Density, mean nearest-neighbour distance and density of states near the Fermi level for crystals of space group I4/mmm that contain copper

I calculated the density, mean nearest-neighbour distance and density of states near the Fermi level of 11 crystals of space group I4/mmm that contain copper with PBEsol, using Quantum ESPRESSO 7.5, and put the results in the table below.

| crystal | density (g/cm³) | mean nearest-neighbour distance (Å) | DOS within 0.2 eV of the Fermi level (states/eV per atom) |
|---|---|---|---|
| Zr2Cu | 7.3 | 2.820 | 0.592 |
| Ta2CuRh | 14.7 | 2.751 | 0.805 |
| CuPdSn | 9.8 | 2.639 | 0.357 |
| Nb3Cu4 | 8.9 | 2.599 | 0.683 |
| Ta3Cu4 | 13.4 | 2.582 | 0.713 |
| AlCu2 | 7.0 | 2.515 | 0.237 |
| Ni2Cu2Rh | 10.0 | 2.469 | 1.431 |
| Ni2Cu2Ru | 10.0 | 2.466 | 1.311 |
| MnNi2Cu2 | 9.0 | 2.465 | 1.183 |
| Cu5Br4F | 6.1 | 2.347 | 0.093 |
| Mg4CuO5 | 4.3 | 2.093 | 0.303 |

- The density of states near the Fermi level ranges from 0.093 states/eV per atom for Cu5Br4F up to 1.431 states/eV per atom for Ni2Cu2Rh.
- I see a tendency for a higher density to come with a higher density of states near the Fermi level, with a few entries that don't follow it.
- I'd point to Ta2CuRh and Ni2Cu2Rh as one exception. The density is 14.7 g/cm³ for Ta2CuRh and 10.0 g/cm³ for Ni2Cu2Rh, while the density of states near the Fermi level is 0.805 states/eV per atom for Ta2CuRh and 1.431 states/eV per atom for Ni2Cu2Rh, so the density of states near the Fermi level of Ta2CuRh is lower despite its higher density.
- The mean density of states near the Fermi level is 1.308 states/eV per atom among the 3 crystals that contain nickel, against 0.473 states/eV per atom among those that don't.